**Elastic constant C11 and volume per atom of crystals that contain aluminium**

This table gives elastic constant C11 and volume per atom for 11 crystals that contain aluminium, all values calculated with PET-OMat-S in UPET.

| crystal | structure | C11 (GPa) | volume per atom (Å³) |
|---|---|---|---|
| TiAl2GaAs4 | P-4m2 | 103.09 | 24.01 |
| AlGa2As3 | R3 | 117.77 | 23.71 |
| AlGa2SbP2 | I-4m2 | 122.28 | 23.65 |
| AlGeAsSe | P4/mmm | 131.01 | 20.37 |
| TaAl2Pt | I4/mmm | 226.39 | 15.95 |
| TaAl10W | P312 | 211.20 | 15.83 |
| Al2PN | R3m | 183.53 | 15.21 |
| AlPtIr | P3m1 | 353.56 | 14.72 |
| Al2CuRu3 | P-3m1 | 356.14 | 13.33 |
| Al6Co3AgIr2 | P-3m1 | 282.25 | 13.17 |
| Al2B2PN3 | P3m1 | 290.74 | 9.95 |

- Of the crystals listed, TiAl2GaAs4 has the largest volume per atom (24.01 Å³) and Al2B2PN3 the smallest volume per atom (9.95 Å³).
- Crystals with a larger volume per atom generally have a lower elastic constant C11.
- Although the volume per atom of TaAl2Pt is larger than that of Al2PN (15.95 Å³ against 15.21 Å³), its elastic constant C11 is higher (226.39 GPa against 183.53 GPa).